## Elastic constant C11, volume per atom and Young's modulus of crystals of space group Pm-3n

Here are the calculated elastic constant C11, volume per atom and Young's modulus of 6 crystals of space group Pm-3n. Method: SevenNet-l3i5, run in SevenNet 0.13.0.

| crystal | C11 (GPa) | volume per atom (Å³) | Young's modulus (GPa) |
|---|---|---|---|
| Ta3Si | 376.18 | 16.7 | 242 |
| Nb3Si | 331.09 | 16.9 | 219 |
| Mo3Si | 385.24 | 14.9 | 207 |
| Mn3Ga | 324.91 | 11.7 | 194 |
| Fe3Si | 363.45 | 11.3 | 179 |
| V3Si | 249.02 | 13.0 | 146 |

The volume per atom is largest for Nb3Si, with 16.9 Å³, and smallest for Fe3Si, with 11.3 Å³. Crystals with a higher Young's modulus mostly have a larger volume per atom as well. The trend fails for Ta3Si and Nb3Si. Ta3Si has the higher Young's modulus of the two, 242 GPa against 219 GPa. Still, its volume per atom is smaller, at 16.7 Å³ against 16.9 Å³.